The table gives calculated band gap, density, lattice parameter a and maximum zone-centre phonon frequency without LO shift for 11 crystals with the zinc-blende structure. The calculations were done in VASP 6.6.1 at the MS2 level.

| crystal | band gap (eV) | density (g/cm³) | a (Å) | max. phonon at Γ, no LO shift (cm⁻¹) |
|---|---|---|---|---|
| InSb | 0.0 | 5.66 | 6.52 | 172.3 |
| GePb | 0.0 | 7.34 | 6.33 | 185.5 |
| InAs | 0.0 | 5.55 | 6.10 | 208.3 |
| CdS | 1.4 | 4.72 | 5.88 | 229.7 |
| GeSn | 0.0 | 5.55 | 6.12 | 237.8 |
| ScAs | 1.8 | 3.48 | 6.11 | 262.1 |
| TiGe | 0.2 | 4.07 | 5.82 | 282.9 |
| SiPb | 0.0 | 6.47 | 6.23 | 296.1 |
| InP | 1.0 | 4.70 | 5.90 | 308.4 |
| InN | 0.0 | 6.84 | 5.00 | 458.3 |
| ScN | 2.6 | 3.34 | 4.89 | 507.1 |

GePb comes out with the highest density in the table, 7.34 g/cm³, while ScN has the lowest, 3.34 g/cm³. In general, the density goes down as the band gap goes up, although not in every case. One case that goes against this is CdS compared with TiGe. With a band gap of 1.4 eV against 0.2 eV, CdS has the larger band gap, but its density of 4.72 g/cm³ is higher than the 4.07 g/cm³ of TiGe. The series InN 6.84 g/cm³, InP 4.70 g/cm³, InAs 5.55 g/cm³, InSb 5.66 g/cm³ swaps one element for the next one down its group, and the density goes up at some steps and down at others.